For 14 single layers, I calculated minimum direct gap and mean nearest-neighbour distance with WC in SIESTA 5.4.2, and the table collects them.

```
crystal   minimum direct gap (eV)  mean nearest-neighbour distance (Å)
NbReWS6                       1.4                               2.4059
MoTeSe                        1.3                               2.6169
MgCl2                         6.3                               2.5177
TiSeS                         0.8                               2.4780
GeSb2Te4                      0.9                               2.9889
Mg3CdO4                       2.6                               2.0069
ZnCl2                         5.1                               2.4595
Mg2PBr                        1.0                               2.5156
CdIBr                         2.8                               2.8672
BiSbCl6                       2.9                               2.6918
ZnHgBr4                       2.4                               2.6719
AlClO                         6.2                               2.0224
PtSeS                         1.6                               2.4465
HfSeS                         1.5                               2.5764
```

GeSb2Te4 has the largest mean nearest-neighbour distance here (2.9889 Å), and Mg3CdO4 the smallest (2.0069 Å). Mean nearest-neighbour distance and minimum direct gap show no clear relation here. Take ZnCl2 and PtSeS: almost equal in mean nearest-neighbour distance, at 2.4595 Å and 2.4465 Å, but clearly apart in minimum direct gap, at 5.1 eV and 1.6 eV.